**Computed Fermi velocity and density of states near the Fermi level for elemental crystals**

Here we look at 7 elemental crystals. For each one, the Fermi velocity and density of states near the Fermi level were computed with RPBE, using Elk, and the results are collected in the table. Before these calculations, the crystal structures had been relaxed with a different method, PBEsol.

```
crystal  structure  mean Fermi velocity (×10⁵ m/s)  DOS within 0.2 eV of the Fermi level (states/eV per atom)
Sr        P6_3/mmc                            2.46                                                        1.3
Sr             hcp                            2.56                                                        1.4
Ti             hcp                            2.83                                                        1.0
Pd             fcc                            2.93                                                        2.1
Cr             bcc                            5.40                                                        0.7
Pt             bcc                            6.87                                                        1.0
Ag             fcc                           14.28                                                        0.3
```

Sort the rows by density of states near the Fermi level and the Fermi velocity mostly drops as you go, so a higher density of states near the Fermi level usually means a lower Fermi velocity. The trend breaks for Pd and Sr (P6_3/mmc): Pd has a higher density of states near the Fermi level (2.1 states/eV per atom, against 1.3 states/eV per atom for Sr (P6_3/mmc)), but the Fermi velocity of Pd is higher, at 2.93 ×10⁵ m/s against 2.46 ×10⁵ m/s. For Fermi velocity, the table runs from 2.46 ×10⁵ m/s for Sr (P6_3/mmc) up to 14.28 ×10⁵ m/s for Ag.